# Static permittivity, formation energy and minimum optical phonon frequency of crystals that contain beryllium from calculation

The table lists 7 crystals that contain beryllium with their static permittivity, formation energy and minimum optical phonon frequency, calculated with PBEsol in VASP 6.6.1.

```
crystal           static relative permittivity  formation energy (eV/atom)  min. optical phonon at Γ (cm⁻¹)
ZnBe2N2 (P-3m1)                          28.82                      −0.701                           118.46
CaBe2N2 (P-3m1)                          14.47                      −1.153                           259.78
BeSiN2 (I-42d)                            8.55                      −1.373                           433.38
Be3CdO4 (Pm)                              9.27                      −2.180                           113.81
ZnBe3O4 (Pm)                              8.21                      −2.410                           159.24
KBe2BO3F2 (R-3c)                          5.74                      −2.883                            53.19
BeF2 (P6_222)                             3.37                      −3.259                           −45.90
```

Comparing any two crystals, the one with the higher minimum optical phonon frequency usually has the higher formation energy too. For BeSiN2 and ZnBe2N2, the minimum optical phonon frequency is 433.38 cm⁻¹ and 118.46 cm⁻¹, and the formation energy is −1.373 eV/atom and −0.701 eV/atom. Here the crystal with the higher minimum optical phonon frequency has the lower formation energy, against the tendency. The phonon table lists imaginary frequencies as negative values. Where such values appear, the structure cannot be stable in the form used for the calculation.